The 6 crystals of three elements in this table are compared by effective hole mass, band gap and effective electron mass. The calculations used vdW-DF-cx and were run in VASP. Before these calculations, the structures had been relaxed with a different method, rVV10.

```
crystal  structure  hole mass (mₑ)  band gap (eV)  electron mass (mₑ)
In2ICl        Amm2            0.33            1.1                0.26
GeSn3O4       P4mm            1.71            0.7                0.29
GePbO2      P4/nmm            1.09            1.4                0.33
MgSn3O4       P4mm            1.05            1.3                0.49
ZnSn3O4       P4mm            0.95            1.3                0.58
CdSn3O4       P4mm            0.99            0.6                1.03
```

Knowing the effective hole mass of a crystal in this table does not allow a useful estimate of its band gap. Of the crystals listed, GeSn3O4 has the largest effective hole mass, 1.71 mₑ, and In2ICl has the smallest, 0.33 mₑ.